### Computed defect formation energy, maximum shift of a host atom and outward shift of the neighbours of point defects in crystals that contain zinc

For 12 point defects in crystals that contain zinc we calculated the defect formation energy, maximum shift of a host atom and outward shift of the neighbours with PBEsol in VASP, and the results are gathered in the table below.

| crystal | crystal structure | defect | defect formation energy (eV) | max. shift of a host atom (Å) | mean outward shift of neighbours (Å) |
|---|---|---|---|---|---|
| MgZnCd4S6 | P3m1 | S vacancy (site 2 of 6), cell of 35 atoms | 2.52 | 0.66 | −0.461 |
| ZnCd4Te5 | R3m | Te vacancy (site 1 of 5), cell of 29 atoms | 2.46 | 0.84 | −0.421 |
| ZnTe | I-4m2 | Zn vacancy, +1.5% biaxial strain in the (001) plane, cell of 31 atoms | 2.28 | 0.18 | −0.183 |
| MgZn2 | cubic Laves | Zn vacancy, cell of 23 atoms | 0.40 | 0.08 | −0.076 |
| Mg2Zn3SeS4 | R3m | Zn vacancy (site 3 of 3), cell of 39 atoms | 4.17 | 0.09 | 0.002 |
| ZrZnNi4 | F-43m | Zn-on-Ni antisite, cell of 24 atoms | 0.40 | 0.07 | 0.006 |
| CaZn2P2 | C2/m | Zn vacancy, +1.5% biaxial strain in the (10-10) plane, cell of 29 atoms | 2.17 | 0.16 | 0.009 |
| Zn3SeS2 | C222_1 | Se-on-S antisite (site 2 of 2), cell of 24 atoms | 0.33 | 0.09 | 0.083 |
| Zn4HgSe2S3 | R3m | Se-on-S antisite (site 3 of 3), cell of 30 atoms | 0.25 | 0.10 | 0.087 |
| MgZn3O4 | P3m1 | Mg vacancy, cell of 31 atoms | 8.25 | 0.21 | 0.191 |
| ZnSiO3 | Imm2 | Si vacancy (site 2 of 2), cell of 29 atoms | 12.62 | 0.98 | 0.220 |
| MgZn4O5 | R3m | Zn vacancy (site 2 of 4), cell of 29 atoms | 5.55 | 0.25 | 0.222 |

The maximum shift of a host atom and the defect formation energy broadly move together here, with a larger maximum shift of a host atom typically paired with a higher defect formation energy. The Te vacancy in ZnCd4Te5 and the Mg vacancy in MgZn3O4 break the pattern: the Te vacancy in ZnCd4Te5 has the larger maximum shift of a host atom of the two (0.84 Å versus 0.21 Å), and still its defect formation energy (2.46 eV) is lower than that of the Mg vacancy in MgZn3O4 (8.25 eV). The largest maximum shift of a host atom in the table belongs to the Si vacancy in ZnSiO3 (0.98 Å), and the smallest to the Zn-on-Ni antisite in ZrZnNi4 (0.07 Å).